Using SevenNet-0 in SevenNet, the density, mean nearest-neighbour distance and formation energy were calculated for 14 crystals that contain barium, and these values make up the table below.

| crystal | density (g/cm³) | mean nearest-neighbour distance (Å) | formation energy (eV/atom) |
|---|---|---|---|
| BaSrTiRuO6 (P4mm) | 6.1 | 2.14 | -2.472 |
| BaZrN2 (R-3m) | 6.5 | 2.43 | -1.123 |
| Ba3Ti2SnO9 (P-3m1) | 6.3 | 2.19 | -2.835 |
| BaCdCuPd (F-43m) | 7.4 | 3.13 | -0.165 |
| Ba2Ca2LiMg3Zn4 (Pm) | 3.6 | 3.06 | -0.153 |
| BaLiBi (P-6m2) | 5.7 | 3.14 | -0.870 |
| BaAl2SnO6 (R32) | 5.9 | 2.02 | -2.332 |
| BaPbBr2F2 (R-3m) | 5.1 | 2.90 | -2.174 |
| BaLaInO4 (I4mm) | 6.6 | 2.24 | -2.509 |
| BaSn2PbO6 (P4_2/mcm) | 7.8 | 2.22 | -1.818 |
| Ba3RuSn2O9 (P-3m1) | 6.9 | 2.24 | -2.047 |
| Ba2LiInO4 (P4/mmm) | 5.1 | 2.18 | -2.058 |
| BaCa3O (Pm-3m) | 3.1 | 2.85 | -0.943 |
| BaSrZrTiO6 (P4mm) | 5.5 | 2.17 | -3.184 |

The two ends of the range of density are BaSn2PbO6, with the highest density of 7.8 g/cm³, and BaCa3O, with the lowest density of 3.1 g/cm³. In this table, the mean nearest-neighbour distance and the density do not seem to be related in any clear way. If the table is split into the 3 crystals that contain lithium and the others, the mean density is 4.8 g/cm³ for the first group and 6.1 g/cm³ for the second. With a mean nearest-neighbour distance of 2.22 Å, BaSn2PbO6 is very close to Ba2LiInO4 at 2.18 Å, yet the density of BaSn2PbO6 is 7.8 g/cm³ compared with 5.1 g/cm³ for Ba2LiInO4.